The values in the table below are the maximum lasting d-shell moment, Sommerfeld coefficient and maximum instantaneous d-shell moment of 12 crystals that contain aluminium, calculated with PBEsol+DMFT using w2dynamics. Before these calculations, the structures were relaxed with r2SCAN. The calculations assume a paramagnet at 600 K. The mean atomic mass follows from the formula of each crystal and is not one of the calculated results.

| crystal | structure | mean atomic mass (u) | max. lasting moment of a d shell (μB) | Sommerfeld coefficient γ (mJ/(K²·mol of atoms)) | max. instantaneous moment of a d shell (μB) |
|---|---|---|---|---|---|
| NbAl10W | P312 | 45.55 | 0.17 | 0.50 | 1.8 |
| Al3Ru2 | P-3m1 | 56.62 | 0.07 | 0.69 | 1.4 |
| Ta2Al3Ni | P6_3/mmc | 83.59 | 0.05 | 0.74 | 1.0 |
| TiAlWC | P-3m1 | 67.67 | 0.04 | 0.82 | 1.6 |
| Al4Ni3Ag | Cmmm | 48.98 | 0.04 | 0.87 | 0.9 |
| TiAlN2 | R-3m | 25.72 | 0.14 | 0.95 | 1.4 |
| Ti2AlO5 | Cmcm | 25.34 | 0.22 | 1.16 | 1.3 |
| NbAl | Cmmm | 59.94 | 0.06 | 1.17 | 1.7 |
| Al3WMo2O12 | C2/m | 36.04 | 0.31 | 1.42 | 1.6 |
| TiAl5 | R-3c | 30.46 | 0.34 | 1.83 | 1.7 |
| AlCo2AgTe4 | I-42m | 95.39 | 1.09 | 5.48 | 1.7 |
| NbAlCo2 | Heusler | 59.44 | 0.57 | 6.75 | 1.7 |

The largest Sommerfeld coefficient belongs to NbAlCo2 and the smallest Sommerfeld coefficient belongs to NbAl10W, with values of 6.75 mJ/(K²·mol of atoms) and 0.50 mJ/(K²·mol of atoms). The maximum lasting d-shell moment and the Sommerfeld coefficient broadly go together here, so that a larger maximum lasting d-shell moment usually comes with a larger Sommerfeld coefficient. An example that does not follow the pattern is NbAl10W, whose maximum lasting d-shell moment of 0.17 μB exceeds the 0.04 μB of Al4Ni3Ag, while the Sommerfeld coefficient of NbAl10W (0.50 mJ/(K²·mol of atoms)) is smaller than that of Al4Ni3Ag (0.87 mJ/(K²·mol of atoms)).

Whether all of these crystals can be made is not something these calculations can tell, and some of them exist only on paper so far.